The table lists the mean nearest-neighbour distance, surface energy and density of states near the Fermi level of 9 films that contain lanthanum. All values were calculated with PBE in the unnamed code.

```
crystal,crystal structure,film,mean nearest-neighbour distance (Å),surface energy (J/m²),DOS within 0.2 eV of the Fermi level (states/eV per atom)
LaI(11-20),NiAs type,9.9 Å,3.261,0.556,0.92
LaMg(110),CsCl type,16.8 Å,3.392,0.796,1.11
La6MgIn(010),Cm,3.8 Å,3.320,0.816,1.73
LaIrSi3(100),I4mm,4.3 Å,2.542,1.295,0.65
LaNiSi(100),I4_1md,4.2 Å,2.478,1.236,0.94
LaPd3(111),Cu3Au type,7.3 Å,2.919,1.102,0.45
La3In(111),Cu3Au type,11.7 Å,3.428,0.742,1.37
La3ScGe3(11-20),P-6m2,4.7 Å,2.851,0.887,0.76
LaNi2SiSn(100),I4mm,6.4 Å,2.441,1.214,0.82
```

The surface energy is highest for LaIrSi3(100), with 1.295 J/m². It is lowest for LaI(11-20), with 0.556 J/m². Most crystals with a higher surface energy have a smaller mean nearest-neighbour distance. The rule is not strict. LaMg(110) and LaI(11-20) go against this tendency. The surface energy of LaMg(110) is higher, 0.796 J/m² against 0.556 J/m². Yet its mean nearest-neighbour distance is larger, 3.392 Å against 3.261 Å. Among the crystals, 3 contain silicon. Their mean surface energy is 1.248 J/m², against 0.817 J/m² for the rest.